Listed below are 8 crystals of four elements together with their minimum direct gaps, as calculated with vdW-DF-cx in SIESTA 5.4.2. Before these calculations, all structures were relaxed with PBE+D3(BJ). The mean atomic mass is included for reference. It comes from the formula, not from the calculations. Calculations of this kind do not tell us whether all of these crystals can be made, and some of them exist only on paper.

| crystal | mean atomic mass (u) | minimum direct gap (eV) |
|---|---|---|
| W2Mo2Se3S5 (P3m1) | 80 | 0.7 |
| LuAgPF (R3m) | 83 | 0.7 |
| ZrCdBr2O2 (P4mm) | 66 | 1.2 |
| LuCuCl2F2 (P4mm) | 58 | 2.1 |
| GaB3PN3 (Pmm2) | 22 | 1.6 |
| ZrHfSnS6 (P3m1) | 65 | 1.4 |
| Hf2TiSnS8 (Cm) | 65 | 0.6 |
| TiSn3Se5S3 (P3m1) | 75 | 0.4 |

As a rule, crystals with a larger minimum direct gap tend to have a lower mean atomic mass, though the tendency is not strict. One exception is LuAgPF: its minimum direct gap of 0.7 eV is larger than that of TiSn3Se5S3 (0.4 eV), but its mean atomic mass, 83 u, is higher than the 75 u of TiSn3Se5S3. In this set, no crystal exceeds LuCuCl2F2 in minimum direct gap (2.1 eV), and none falls below TiSn3Se5S3 (0.4 eV).